Crystals of space group P6/mmm that contain silicon, calculated mean nearest-neighbour distance and density of states near the Fermi level

Calculations with r2SCAN in VASP were carried out for 6 crystals of space group P6/mmm that contain silicon. The table lists the resulting mean nearest-neighbour distance and density of states near the Fermi level.

| crystal | mean nearest-neighbour distance (Å) | DOS within 0.2 eV of the Fermi level (states/eV per atom) |
|---|---|---|
| LaIr3Si2 | 2.59 | 0.235 |
| CaSi2 | 2.61 | 0.489 |
| HfSi2 | 2.51 | 0.490 |
| SrSi2 | 2.68 | 0.548 |
| BaSi2 | 2.75 | 0.579 |
| LaSi2 | 2.67 | 0.697 |

The highest density of states near the Fermi level in the table belonged to LaSi2, at 0.697 states/eV per atom, and the lowest to LaIr3Si2, at 0.235 states/eV per atom. A larger mean nearest-neighbour distance mostly went together with a higher density of states near the Fermi level. LaIr3Si2 and HfSi2 went against this trend. LaIr3Si2 had the larger mean nearest-neighbour distance of the two (2.59 Å against 2.51 Å), yet its density of states near the Fermi level was lower: 0.235 states/eV per atom against 0.490 states/eV per atom. The density of states near the Fermi level increased at every step down the group: CaSi2 0.489 states/eV per atom, SrSi2 0.548 states/eV per atom, BaSi2 0.579 states/eV per atom.